Table of crystals of three elements: mean nearest-neighbour distance, shear modulus and density

The table lists the mean nearest-neighbour distance, shear modulus and density of 11 crystals of three elements. All values were calculated with PBEsol in VASP.

```
crystal,structure,mean nearest-neighbour distance (Å),shear modulus (GPa),density (g/cm³)
La2CdS4,spinel,2.667,17.85,4.399
Cs4I3Cl,Im-3m,3.838,8.21,4.521
Sr4Te3O,Pm-3m,3.196,24.67,4.766
ZnCdTe2,P3m1,2.681,17.50,5.787
LiInO2,I4_1/amd,2.174,56.51,5.852
LaGaO3,cubic perovskite,2.093,109.17,7.374
NbIn3N4,Pm-3m,2.305,74.49,8.363
Bi2SO2,P-3m1,2.458,44.07,8.798
MnRh2Si,Heusler,2.560,39.36,9.281
InPtSn,Pmmn,2.754,34.41,10.844
GaPt5P,P4/mmm,2.518,76.95,17.164
```

On the whole, the shear modulus is lower in crystals whose mean nearest-neighbour distance is larger. The trend is not without exceptions. One exception is Sr4Te3O compared with ZnCdTe2: Sr4Te3O has the larger mean nearest-neighbour distance of the two (3.196 Å against 2.681 Å), yet its shear modulus is higher (24.67 GPa against 17.50 GPa).